**Table of volumes per atom for crystals that contain oxygen**

The following 12 crystals that contain oxygen are shown with volumes per atom. The calculations used MACE-MPA-0 and were run in MACE 0.3.16. The mean atomic mass is not a calculated result. It follows from the formula.

\begin{tabular}{lrrr}
\hline
crystal & structure & mean atomic mass (u) & volume per atom (Å³) \\
\hline
LaCrO3 & cubic perovskite & 48 & 12.1 \\
AlGaO3 & Pmn2\_1 & 29 & 14.9 \\
KScO2 & R-3m & 29 & 14.1 \\
ZrTi3N4O2 & Amm2 & 32 & 15.4 \\
Sr3ZrTiO7 & I4mm & 43 & 14.4 \\
NaBO2 & Amm2 & 16 & 11.5 \\
BaSrTiO4 & I4mm & 48 & 14.9 \\
ZrHfO & P2/m & 95 & 15.8 \\
TaVO5 & Pmm2 & 45 & 13.4 \\
Ca12SiSn3O4 & Im-3m & 46 & 22.8 \\
KLaTa2O6 & Fm-3m & 64 & 13.2 \\
TiTaO4 & I4\_1md & 49 & 11.5 \\
\hline
\end{tabular}

Knowing the mean atomic mass of a crystal here says little about its volume per atom.